**Results for crystals with the bcc structure: lattice parameter a and density**

I've put the lattice parameter a and density of 10 crystals with the bcc structure into the table below. The figures come from revPBE+D3(BJ) calculations run in VASP.

```
crystal,a (Å),density (g/cm³)
Se,3.36,6.9
Au,3.24,19.2
Ag,3.22,10.8
Hf,3.50,13.9
In,3.73,7.3
Zn,3.04,7.7
Pt,3.11,21.6
Mo,3.12,10.5
Ta,3.27,17.1
Ti,3.16,5.0
```

The lattice parameter a and the density seem to vary quite independently of each other in these crystals.